Calculated densities of states near the Fermi level for crystals that contain tin

We calculated densities of states near the Fermi level for 17 crystals that contain tin with PBE, using FLEUR MaX-R8.1. The table gives the results. The crystal structures were relaxed beforehand with PBEsol. Mean atomic masses are taken from the formulas, not from the calculations.

```
crystal                DOS within 0.2 eV of the Fermi level (states/eV per atom)  mean atomic mass (u)
SiSnS (P4/nmm)                                                              0.26                    60
CoCuSn2 (P-3m1)                                                             0.63                    90
Cd2Sn2Te3S (Pmmm)                                                           0.21                   110
CuAu2Sn (P2_1/m)                                                            0.28                   144
NiAg2Sn (P4/nmm)                                                            0.45                    98
CdAu3Sn (P3m1)                                                              0.29                   164
LaSn2 (Cmmm)                                                                0.52                   125
Zr3Sn (Pm-3n)                                                               1.38                    98
Ni5AuSn2 (Amm2)                                                             0.60                    91
NiCuPdSn (F-43m)                                                            0.49                    87
LiIn2Sn (Heusler)                                                           0.64                    89
Si5Sn (R32)                                                                 0.39                    43
Nb3Sn (Pm-3n)                                                               1.42                    99
AgSn3 (P-6m2)                                                               0.45                   116
LuCdSn (half-Heusler)                                                       0.61                   135
SnPb (rock salt)                                                            0.59                   163
Ag3Pd3Sn2 (Pm)                                                              0.45                   110
```

Of the crystals listed, Nb3Sn has the highest density of states near the Fermi level (1.42 states/eV per atom) and Cd2Sn2Te3S the lowest density of states near the Fermi level (0.21 states/eV per atom). The density of states near the Fermi level and the mean atomic mass show no clear relation in this table. For Ni5AuSn2 and SnPb, the density of states near the Fermi level is nearly equal (0.60 states/eV per atom, 0.59 states/eV per atom), whereas the mean atomic mass is clearly not (91 u, 163 u).